## Surface energy and mean nearest-neighbour distance across films with (010) faces that contain arsenic

Here are 6 films with (010) faces that contain arsenic, each with its surface energy and mean nearest-neighbour distance. The numbers come from calculations with SevenNet-0+D3(BJ), run in SevenNet 0.13.0.

| crystal | crystal structure | film | surface energy (J/m²) | mean nearest-neighbour distance (Å) |
|---|---|---|---|---|
| Al2GaAsP2(010) | Imm2 | 5.9 Å | 1.003 | 2.346 |
| Al2InAs2P(010) | Cm | 8.1 Å | 0.817 | 2.405 |
| Ga2InAs3(010) | Imm2 | 6.1 Å | 0.732 | 2.475 |
| GaIn2As3(010) | Cc | 19.0 Å | 0.660 | 2.518 |
| AlIn2SbAs2(010) | Imm2 | 4.3 Å | 0.551 | 2.580 |
| GaIn4Sb3As2(010) | Cm | 4.4 Å | 0.469 | 2.646 |

Here, the mean nearest-neighbour distance runs against the surface energy for every crystal. The two orders are exact mirror images. The mean nearest-neighbour distance is largest for GaIn4Sb3As2(010) (2.646 Å) and smallest for Al2GaAsP2(010) (2.346 Å).